Calculated mean nearest-neighbour distance and formation energy of crystals that contain germanium

The table lists mean nearest-neighbour distance and formation energy for 6 crystals that contain germanium, calculated with MACE-MPA-0 in MACE. Mean atomic masses are fixed by the formulas and need no calculation.

| crystal | mean nearest-neighbour distance (Å) | formation energy (eV/atom) | mean atomic mass (u) |
|---|---|---|---|
| ZnSi2GeO7 (C2) | 1.69 | −2.3337 | 28 |
| ZrGeO4 (P-4m2) | 1.96 | −2.4204 | 38 |
| TaPdGe (P4/nmm) | 2.56 | −0.3125 | 120 |
| LiAlGe (half-Heusler) | 2.60 | −0.2625 | 36 |
| LaPt2SiGe (P4/nmm) | 2.66 | −1.0527 | 126 |
| GeBi2Te2S2 (Imm2) | 2.69 | −0.1522 | 116 |

The formation energy is mostly higher where the mean nearest-neighbour distance is larger. Against this tendency, the mean nearest-neighbour distance of ZrGeO4 exceeds that of ZnSi2GeO7 (1.96 Å against 1.69 Å), while its formation energy is lower: −2.4204 eV/atom against −2.3337 eV/atom. These calculations do not show whether all of these crystals can be made. Some exist only on paper.